This table shows the ionisation energy and electron affinity of 15 films that contain germanium. None of the values is measured: all were calculated in VASP with LAK. The crystal structures were relaxed beforehand with PBEsol, a different method from the one used for these values.

```
crystal	crystal structure	film	ionisation energy (eV)	electron affinity (eV)
Si2GeN4(010)	P2_1/m	7.4 Å	6.07	4.58
SiGeO4(010)	Cmmm	12.3 Å	8.16	5.19
Ge2SnS3(11-20)	P3m1	3.8 Å	5.10	3.64
Al2SiGeO7(010)	Cm	11.8 Å	7.53	3.86
Ge2SnO6(001)	C2/c	10.6 Å	7.58	5.71
Ge4F(0001)	–	13 Å, H-capped, F at the surface	7.39	6.65
Ge3N4(0001)	P6_3/m	7.7 Å	6.21	4.89
Ge2SnTe2Se(010)	Cm	4.2 Å	4.50	3.81
Ag2GeS3(100)	Cmc2_1	5.8 Å	5.90	3.83
MgGeN2(11-20)	P3m1	9.6 Å	5.09	3.71
SiGe3(11-20)	P3m1	11.9 Å, H-capped	4.62	3.17
InAgGe2O6(11-20)	R-3	10.4 Å	7.19	5.46
Ge4H(0001)	–	13 Å, H-capped, H at the surface	4.53	3.68
Ge4Cl(0001)	–	13 Å, H-capped, Cl at the surface	6.15	5.39
Ge4Br(0001)	–	13 Å, H-capped, Br at the surface	5.66	4.91
```

Crystals with a larger electron affinity tend to have a higher ionisation energy as well. Ge4Cl(0001) and Al2SiGeO7(010) are one example that goes against this tendency. Ge4Cl(0001) has the larger electron affinity (5.39 eV against 3.86 eV), but its ionisation energy is lower: 6.15 eV against 7.53 eV.

The electron affinity is almost the same for Al2SiGeO7(010) and Ge2SnTe2Se(010), at 3.86 eV and 3.81 eV. Their ionisation energies, 7.53 eV and 4.50 eV, differ clearly. Of all the crystals listed, SiGeO4(010) has the highest ionisation energy, at 8.16 eV. The lowest ionisation energy belongs to Ge2SnTe2Se(010), at 4.50 eV.